### Point defects in crystals that contain platinum: maximum atomic spin moment and density of states near the Fermi level

The table below lists maximum atomic spin moment and density of states near the Fermi level for 16 point defects in crystals that contain platinum, calculated with PBEsol in VASP.

| crystal | crystal structure | defect | max. spin moment of an atom (μB) | DOS within 0.4 eV of the Fermi level (states/eV per atom) |
|---|---|---|---|---|
| Co2Pt3Ir | P-3m1 | 16.7% Pd | 1.9 | 1.23 |
| PdPt2 | I4/mmm | Ni-doped, cell of 27 atoms | 0.8 | 1.57 |
| MnCo6Pt | P4/mmm | 4.17% Zn | 2.3 | 1.45 |
| MnFeNi5Pt | P4/mmm | 5% Li | 3.3 | 0.89 |
| CoPt | P4/mmm | 12.5% Ir | 1.8 | 1.27 |
| Co5PdPt4 | P4/mmm | 25% Au | 1.8 | 1.23 |
| Al3NiPtRh | P4mm | 8.33% Fe | 2.9 | 0.48 |
| FeNi5Pt2 | P4/mmm | 5% Pd | 2.9 | 1.25 |
| PtRhRu2 | P3m1 | 25% Co | 1.6 | 1.25 |
| MnFePt6 | P4/mmm | 4.17% Ag | 3.7 | 0.86 |
| Cu3Pt | Cu3Au type | 25% Fe | 2.8 | 0.54 |
| Co3Ni3Pt2 | Pmmm | Ru-doped, cell of 32 atoms | 1.8 | 1.31 |
| FeNiPt2 | P4/mmm | 12.5% Co | 3.1 | 1.01 |
| Ni3Pt | Cmmm | 16.7% Cu | 0.7 | 1.43 |
| Mn2Pt2SnSb | R3m | 12.5% Cr | 3.7 | 0.44 |
| Fe6PdPt | P4/mmm | 4.17% Ru | 2.7 | 1.17 |

In most pairs of crystals, the one with the higher density of states near the Fermi level has the smaller maximum atomic spin moment. Compare MnCo6Pt with 4.17% Zn and PtRhRu2 with 25% Co: MnCo6Pt with 4.17% Zn has the higher density of states near the Fermi level (1.45 states/eV per atom, 1.25 states/eV per atom), yet its maximum atomic spin moment of 2.3 μB is larger than that of PtRhRu2 with 25% Co, 1.6 μB.

Values of density of states near the Fermi level range from 0.44 states/eV per atom for Mn2Pt2SnSb with 12.5% Cr to 1.57 states/eV per atom for Ni-doped PdPt2. For MnCo6Pt with 4.17% Zn and Ni3Pt with 16.7% Cu, density of states near the Fermi level is nearly equal at 1.45 states/eV per atom and 1.43 states/eV per atom, while maximum atomic spin moment differs clearly, 2.3 μB against 0.7 μB.